### Computed density, density of states near the Fermi level, formation energy and lattice parameter a for crystals of space group P3m1 that contain carbon

Using GPAW 26.7.0, the density, density of states near the Fermi level, formation energy and lattice parameter a were calculated at the PBEsol level for 14 crystals of space group P3m1 that contain carbon, and the values are summarised in the following table.

```
crystal    density (g/cm³)  DOS within 0.2 eV of the Fermi level (states/eV per atom)  formation energy (eV/atom)  a (Å)
Si3Ge3C2              4.47                                                      0.284                      0.4444  3.355
Si3SnPbC3             5.87                                                      0.246                      0.4194  3.210
TaSi2SnC2             7.43                                                      0.529                      0.2116  3.079
Ta2NbSiC4             8.49                                                      0.367                      0.0538  3.284
WMoC                 13.14                                                      0.466                     −0.0903  3.031
Cr3Al2WC2             7.57                                                      0.791                     −0.1725  2.868
HfAl2W3C2            12.18                                                      0.392                     −0.2282  3.055
ZrAl2W3C2            10.79                                                      0.386                     −0.2289  3.062
NbMoSiC               7.35                                                      0.699                     −0.2603  2.970
HfMoC                11.46                                                      0.685                     −0.4633  3.109
NbW3CN3              14.11                                                      0.381                     −0.4981  2.887
Ta4WCN4              15.22                                                      0.213                     −0.9632  2.930
Nb4WCN4               9.78                                                      0.216                     −0.9910  2.930
HfTa2CN2             14.60                                                      0.368                     −1.1560  3.142
```

Of the crystals considered, Si3Ge3C2 has the highest formation energy, at 0.4444 eV/atom, whereas HfTa2CN2, at −1.1560 eV/atom, has the lowest. Crystals with a higher formation energy generally have a lower density. The comparison of WMoC with NbMoSiC runs counter to this trend. Although WMoC has the higher formation energy of the two (−0.0903 eV/atom against −0.2603 eV/atom), its density is higher (13.14 g/cm³ against 7.35 g/cm³). The 4 crystals that contain nitrogen have a mean formation energy of −0.9021 eV/atom, compared with −0.0314 eV/atom for the remainder.